Each of the 18 crystals that contain antimony in the table was calculated with PBE in CP2K, and the columns give the volume per atom, longitudinal speed of sound, maximum zone-centre phonon frequency without LO shift and Debye temperature that came out.

| crystal | structure | volume per atom (Å³) | longitudinal speed of sound (km/s) | max. phonon at Γ, no LO shift (cm⁻¹) | elastic Debye temperature (K) |
|---|---|---|---|---|---|
| CdSb2 | Pna2_1 | 37.713 | 3.110 | 172.9 | 163.09 |
| InSb | zinc blende | 36.798 | 3.416 | 163.8 | 189.25 |
| InAlSb2 | P-4m2 | 33.328 | 3.969 | 301.3 | 231.38 |
| In4Sb2AsP | P3m1 | 32.452 | 3.698 | 286.5 | 209.01 |
| GaIn2Sb2As | Imm2 | 32.198 | 3.704 | 220.2 | 217.05 |
| In4SbAs2P | I-42m | 30.626 | 3.938 | 288.4 | 231.29 |
| AlSb | zinc blende | 30.355 | 4.670 | 308.1 | 287.36 |
| YSb | rock salt | 29.986 | 4.333 | 158.5 | 264.48 |
| GaIn2Sb2N | P3m1 | 27.290 | 3.628 | 473.1 | 207.94 |
| Al4SbAs3 | Pmm2 | 25.188 | 5.446 | 365.2 | 356.35 |
| Al4SbAs2P | I-42m | 24.398 | 5.783 | 394.3 | 381.65 |
| InBSbP | P3m1 | 22.485 | 5.001 | 645.4 | 343.99 |
| LiSbS2 | R-3m | 20.854 | 4.615 | 284.8 | 323.99 |
| B3BiSbAs | P3m1 | 17.927 | 5.466 | 641.6 | 434.67 |
| PbBiSbO6 | P312 | 16.339 | 4.179 | 557.4 | 292.38 |
| Ru3Sb | Cu3Au type | 15.606 | 5.256 | 204.6 | 323.51 |
| Ru3Sb | Pmmn | 15.551 | 5.264 | 226.2 | 329.11 |
| K2TaSbO6 | Fm-3m | 13.151 | 7.128 | 811.9 | 605.14 |

Most crystals with a higher Debye temperature also show a higher longitudinal speed of sound, but this holds as a tendency rather than a rule. Compare InBSbP with Ru3Sb (Cu3Au type). Although InBSbP has a higher Debye temperature (343.99 K versus 323.51 K), its longitudinal speed of sound is lower (5.001 km/s versus 5.256 km/s). PBE usually gives volumes slightly larger than measured, and so densities that are slightly too low.